**Computed values for crystals of space group P4/mmm: bulk modulus and c-axis phonon-limited resistivity at 300 K**

We look at 12 crystals of space group P4/mmm in this table. The columns hold the bulk modulus and c-axis phonon-limited resistivity at 300 K. Every value was calculated with the unnamed code using PBEsol.

| crystal | bulk modulus (GPa) | c-axis phonon-limited resistivity at 300 K (μΩ cm) |
|---|---|---|
| Ti2AlCu | 130.71 | 43 |
| AgAu2Sn | 115.74 | 12 |
| Ti5Ru3 | 191.86 | 56 |
| NbWSi4 | 207.03 | 39 |
| Al2NiCu | 152.81 | 6 |
| TaAl5CuW | 152.78 | 83 |
| TiTa3Ru2 | 229.01 | 64 |
| Y3Zn2Cu | 69.96 | 81 |
| Al3Ni2Ag | 143.99 | 8 |
| Al2PtRu | 217.87 | 4 |
| TaAl6Cu | 113.39 | 33 |
| Zr2Hf2O | 140.80 | 18 |

For TaAl5CuW the c-axis phonon-limited resistivity at 300 K is 83 μΩ cm. No crystal in the table goes above that. For Al2PtRu it is 4 μΩ cm, and none goes below. Now compare bulk modulus and c-axis phonon-limited resistivity at 300 K. In this table there is no clear relation between them. The mean c-axis phonon-limited resistivity at 300 K is 60 μΩ cm for the 3 crystals that contain tantalum. It is 30 μΩ cm for the others in the table.